The 10 point defects in crystals that contain oxygen in the following table were each treated with r2SCAN in VASP 6.6.1, and the table shows the calculated maximum shift of a host atom, gap between filled and empty levels and maximum atomic spin moment.

```
crystal       crystal structure                                      defect  max. shift of a host atom (Å)  gap between filled and empty levels (eV)  max. spin moment of an atom (μB)
MgO                   rock salt            H interstitial, cell of 33 atoms                           0.11                                     1.913                              0.31
LaScSi2O7                    C2                Si vacancy, cell of 32 atoms                           1.32                                     1.150                              0.87
LuAl3O6                      R3  Al vacancy (site 1 of 3), cell of 39 atoms                           0.47                                     0.779                              0.48
Ba2BiSbCl2O4               Amm2  Cl vacancy (4-fold site), cell of 29 atoms                           0.09                                     0.572                              0.04
MnWO4                      P2/c                 W vacancy, cell of 23 atoms                           0.39                                     0.351                              3.77
Na6BrClO2                 Fm-3m                Br vacancy, cell of 39 atoms                           0.01                                     0.138                              0.02
Sr3P2O8                    R-3m  Sr vacancy (6-fold site), cell of 51 atoms                           0.12                                     0.031                              0.12
K6MgO4                   P6_3mc          K-on-Mg antisite, cell of 44 atoms                           0.39                                     0.000                              0.21
ZnCdO2                     P3m1  Zn vacancy (site 1 of 2), cell of 31 atoms                           0.26                                     0.000                              0.40
Al2SiO5                     P-1  Al vacancy (site 3 of 4), cell of 31 atoms                           0.22                                     0.000                              0.46
```

There is a general tendency for the maximum shift of a host atom to rise with the maximum atomic spin moment: a larger maximum atomic spin moment mostly goes with a larger maximum shift of a host atom. The trend does not hold everywhere. Compare the Al vacancy in Al2SiO5 and the K-on-Mg antisite in K6MgO4, with a maximum atomic spin moment of 0.46 μB and 0.21 μB respectively. Although the Al vacancy in Al2SiO5 has the larger maximum atomic spin moment, its maximum shift of a host atom of 0.22 Å is smaller than the 0.39 Å found for the K-on-Mg antisite in K6MgO4. The Si vacancy in LaScSi2O7 has the largest maximum shift of a host atom in the table, at 1.32 Å, whereas the smallest maximum shift of a host atom belongs to the Br vacancy in Na6BrClO2, at 0.01 Å.